Calculations with PBEsol in VASP gave the elastic constant C11 and lattice thermal conductivity at 300 K of 10 crystals that contain oxygen, which are collected in the table below.

| crystal | structure | C11 (GPa) | lattice thermal conductivity at 300 K (W/(m K)) |
|---|---|---|---|
| SrBi2O6 | P-31m | 170 | 5.05 |
| InAgO2 | P6_3/mmc | 171 | 17.68 |
| SrO | rock salt | 186 | 12.27 |
| Ba2ZnWO6 | Fm-3m | 198 | 3.96 |
| MgZnO2 | P3m1 | 202 | 41.33 |
| ZnIn2O4 | spinel | 212 | 18.06 |
| InPO4 | I4_1/amd | 238 | 7.01 |
| CoAgO2 | P6_3/mmc | 309 | 61.24 |
| Mg5ZnO6 | P4/mmm | 331 | 20.45 |
| SiO2 | rutile | 425 | 84.29 |

Crystals with a higher elastic constant C11 tended to have a higher lattice thermal conductivity at 300 K as well. This tendency did not hold for Ba2ZnWO6 and InAgO2. Although Ba2ZnWO6 had the higher elastic constant C11 (198 GPa against 171 GPa), its lattice thermal conductivity at 300 K of 3.96 W/(m K) was lower than the 17.68 W/(m K) of InAgO2. No crystal in the table exceeded SiO2 in lattice thermal conductivity at 300 K (84.29 W/(m K)), and none fell below Ba2ZnWO6 (3.96 W/(m K)).